### Calculated formation energy, refractive index and static permittivity of crystals with the spinel structure

This table collects calculated formation energy, refractive index and static permittivity for 13 crystals with the spinel structure, obtained with PBE in VASP.

| crystal | formation energy (eV/atom) | long-wavelength refractive index | static relative permittivity |
|---|---|---|---|
| Sc2ZnO4 | -2.917 | 2.12 | 17.80 |
| Sc2CdO4 | -2.845 | 2.14 | 17.75 |
| CaLu2S4 | -2.063 | 2.23 | 12.61 |
| Al2CdS4 | -0.953 | 2.52 | 11.58 |
| ZnAl2S4 | -1.017 | 2.53 | 11.48 |
| MgAl2S4 | -1.183 | 2.36 | 10.72 |
| Mg2ZrO4 | -2.993 | 1.91 | 10.06 |
| Mg2SnO4 | -2.262 | 1.97 | 10.01 |
| CdAl2O4 | -2.438 | 1.94 | 9.98 |
| MgIn2O4 | -1.886 | 2.00 | 9.71 |
| ZnAl2O4 | -2.630 | 1.86 | 9.34 |
| MgAl2O4 | -2.993 | 1.75 | 8.51 |
| Mg2SiO4 | -2.772 | 1.74 | 8.09 |

As a tendency, the formation energy increases with the refractive index. Compared with CdAl2O4, Sc2ZnO4 goes against the tendency. Its refractive index is higher (2.12 against 1.94), but its formation energy is lower (-2.917 eV/atom against -2.438 eV/atom).

Sc2CdO4 and Mg2SnO4 also depart from the tendency. Although Sc2CdO4 has the higher refractive index of the two (2.14 against 1.97), its formation energy of -2.845 eV/atom is lower than the -2.262 eV/atom found for Mg2SnO4. The mean formation energy is -1.304 eV/atom for the 4 crystals that contain sulfur and -2.637 eV/atom for the others.